# Calculated volume per atom and net spin moment per atom of crystals that contain platinum

The following table gives volume per atom and net spin moment per atom for 16 crystals that contain platinum. These are calculated values, obtained with VASP at the PBEsol level.

```
crystal           structure  volume per atom (Å³)  net moment per atom (μB)
Co4PdPt2Ir             P2/c                 12.85                      1.06
MnFe3Ni2Pt2            Amm2                 12.37                      1.70
Fe2Co2NiPt3            I4mm                 12.55                      1.29
Fe6NiPtB8                C2                  8.15                      0.42
Co4PdPt3               Pmmm                 12.85                      1.10
FeNiPt2                P3m1                 13.27                      0.97
CoNi3PdPt3            P-4m2                 12.80                      0.66
VPt4Ge                P-6m2                 14.80                      0.17
MnCo6Pt               Fm-3m                 11.22                      1.54
Ni5Pt                 P-3m1                 11.45                      0.56
CoNi2PtB2              Fmm2                  9.40                      0.15
MnFe7Pt8               Cmmm                 13.48                      1.63
HoPtBi             P4_2/mmc                 25.48                      1.20
MnCoPd3Pt3            P-4m2                 14.15                      0.92
MnGaPt         half-Heusler                 17.09                      1.24
Al8CoPtRh4Ru2          I4mm                 13.06                      0.02
```

Of the crystals listed, HoPtBi has the largest volume per atom (25.48 Å³) and Fe6NiPtB8 the smallest (8.15 Å³). Comparing volume per atom with net spin moment per atom across the table shows no obvious pattern. Splitting the table, the 7 crystals that contain nickel give a mean volume per atom of 11.43 Å³ and the others 15.00 Å³. Although the volume per atom of FeNiPt2 (13.27 Å³) is close to that of Al8CoPtRh4Ru2 (13.06 Å³), their net spin moments per atom differ markedly: 0.97 μB against 0.02 μB.